**Computed shear modulus, minimum optical phonon frequency, maximum zone-centre phonon frequency without LO shift and bulk modulus for a set of crystals that contain antimony**

The table contains 11 crystals that contain antimony. For each crystal it shows the shear modulus, minimum optical phonon frequency, maximum zone-centre phonon frequency without LO shift and bulk modulus, calculated with PET-OMat-S in UPET 0.3.1.

| crystal | shear modulus (GPa) | min. optical phonon at Γ (cm⁻¹) | max. phonon at Γ, no LO shift (cm⁻¹) | bulk modulus (GPa) |
|---|---|---|---|---|
| Ga3InSb2N6 (P31m) | 23.3 | 76 | 659 | 101.79 |
| AlSbPN (P3m1) | 19.6 | 110 | 568 | 74.17 |
| Al8Sb3As5 (Cm) | 34.1 | 52 | 360 | 58.62 |
| Gd3SbC (Pm-3m) | 49.7 | 81 | 339 | 74.94 |
| Al2InSb2As (I-4m2) | 25.8 | 48 | 324 | 49.12 |
| Mn2CoCuSb2 (R3m) | 46.1 | 83 | 235 | 93.60 |
| CdNiSb4 (P2_1/c) | 17.2 | 17 | 228 | 64.15 |
| Co3Pd3Sb2 (P4mm) | 49.3 | 74 | 223 | 136.79 |
| Ga2In3Sb3As2 (Imm2) | 23.4 | 34 | 212 | 43.48 |
| CdSb2 (Pna2_1) | 14.3 | 27 | 168 | 30.13 |
| In5Bi2Sb3 (R3m) | 13.4 | 13 | 161 | 33.68 |

Among these crystals, the minimum optical phonon frequency ranges from 13 cm⁻¹ for In5Bi2Sb3 to 110 cm⁻¹ for AlSbPN. In general, the maximum zone-centre phonon frequency without LO shift is higher where the minimum optical phonon frequency is higher, although there are exceptions. Compare Mn2CoCuSb2 and Al8Sb3As5. Mn2CoCuSb2 has the higher minimum optical phonon frequency, 83 cm⁻¹ against 52 cm⁻¹. Its maximum zone-centre phonon frequency without LO shift, however, is lower: 235 cm⁻¹ against 360 cm⁻¹.